**Crystals that contain gold compared by elastic constant C44 and maximum zone-centre phonon frequency without LO shift**

We calculated the elastic constant C44 and maximum zone-centre phonon frequency without LO shift of 11 crystals that contain gold with SevenNet-l3i5, using SevenNet 0.13.0, and collected the results in the table below.

```
crystal	C44 (GPa)	max. phonon at Γ, no LO shift (cm⁻¹)
Ni3Au (R-3m)	53.36	296.03
Cs2AuPtO6 (Fm-3m)	40.21	428.52
GaNiCuAu (F-43m)	36.79	161.86
Mg2Cu3Au (R-3m)	27.13	285.64
InAgAu2 (P-6m2)	22.27	162.44
AlAgAu (R3m)	21.48	301.00
Hf3Zn2Au (P-3m1)	17.53	150.92
Zn2AgAuPd2 (P-6m2)	13.12	192.11
CuAu2Ge3 (P-3m1)	11.85	201.85
Mg2Zn2AgAu (P-6m2)	5.79	255.75
Li2Zn2AgAu (P-6m2)	5.24	397.87
```

The maximum zone-centre phonon frequency without LO shift is highest for Cs2AuPtO6 (428.52 cm⁻¹) and lowest for Hf3Zn2Au (150.92 cm⁻¹). Comparing the maximum zone-centre phonon frequency without LO shift with the elastic constant C44 across the table shows no clear pattern. Calculations of this kind do not show whether all of these crystals can be made, and some of them exist only on paper.